Computed with LDA (VASP): electronic permittivity and band gap for 7 crystals that contain tin. The structures were relaxed with r2SCAN beforehand. Only the mean atomic mass is not a calculated value. It follows from the formula.

\begin{tabular}{lrrrr}
\hline
crystal & structure & mean atomic mass (u) & electronic relative permittivity & band gap (eV) \\
\hline
Sc2GeSnO7 & Cm & 35.75 & 3.892 & 3.5 \\
TiSnO3 & P4mm & 42.91 & 6.808 & 0.9 \\
Mg2GeSnP4 & I-4 & 45.48 & 9.667 & 1.4 \\
SnO2 & P3\_221 & 50.24 & 3.776 & 1.7 \\
Ti2SnPbO6 & I4mm & 51.76 & 6.600 & 1.0 \\
HfSnO4 & Pnc2 & 60.20 & 4.542 & 3.0 \\
Hf3SnO8 & Immm & 65.18 & 4.614 & 2.6 \\
\hline
\end{tabular}

A larger band gap usually goes with a lower electronic permittivity. HfSnO4 and SnO2 go against this: HfSnO4 has the larger band gap (3.0 eV vs 1.7 eV), yet its electronic permittivity is higher (4.542 vs 3.776). At 9.667, the electronic permittivity of Mg2GeSnP4 is the highest here. The electronic permittivity of SnO2, 3.776, is the lowest.

LDA usually underestimates band gaps compared with measurement.